**Computed surface energy and work function across films that contain molybdenum**

Listed are 18 films that contain molybdenum together with their surface energy and work function. The numbers come from calculations with LDA, run in GPAW.

| crystal | crystal structure | film | surface energy (J/m²) | work function (eV) |
|---|---|---|---|---|
| WMo(100) | Cmmm | 9.4 Å | 4.1 | 4.36 |
| W2Mo(110) | Cmme | 3.8 Å | 3.6 | 4.48 |
| TaMoC2(11-20) | P-6m2 | 7.3 Å | 3.5 | 4.45 |
| WMo2(10-10) | CdI2 type | 3.8 Å | 3.4 | 4.37 |
| Nb2W2Mo(100) | C2/m | 19.4 Å | 3.1 | 3.89 |
| WMoN2(11-20) | P3m1 | 4.2 Å | 2.9 | 4.40 |
| NbMo(110) | I4_1/amd | 9.0 Å | 2.9 | 4.64 |
| MoP(11-20) | WC type | 8.0 Å | 2.9 | 4.76 |
| MoSi2(001) | I4/mmm | 7.8 Å | 2.6 | 4.59 |
| WMoSi4(100) | Cmmm | 11.2 Å | 2.6 | 4.50 |
| TiMo(010) | Cmme | 9.1 Å | 2.5 | 4.79 |
| W2MoSi6(001) | C222 | 13.1 Å | 2.3 | 4.48 |
| NbMoAs2(100) | Imm2 | 8.3 Å | 2.3 | 4.61 |
| MoSiC2(11-20) | P6_3mc | 7.7 Å | 2.3 | 4.87 |
| MoSn2(0001) | P6_222 | 9.8 Å | 1.3 | 4.44 |
| InMo3Se3(0001) | P6_3/m | 4.5 Å | 1.1 | 4.84 |
| MoSnO4(100) | Cmmm | 9.9 Å | 0.9 | 4.67 |
| CaMoS2Cl(100) | I-4m2 | 3.8 Å | 0.8 | 4.92 |

As a rough rule in this set, the higher the surface energy, the smaller the work function, with some pairs breaking the pattern. MoP(11-20) runs against this trend. Its surface energy is higher than that of MoSn2(0001) (2.9 J/m² against 1.3 J/m²), yet its work function is larger (4.76 eV against 4.44 eV).

Of all entries, CaMoS2Cl(100) has the largest work function (4.92 eV) and Nb2W2Mo(100) has the smallest work function (3.89 eV). Averaged over the 7 crystals that contain tungsten, the work function is 4.35 eV, compared with 4.69 eV for the rest.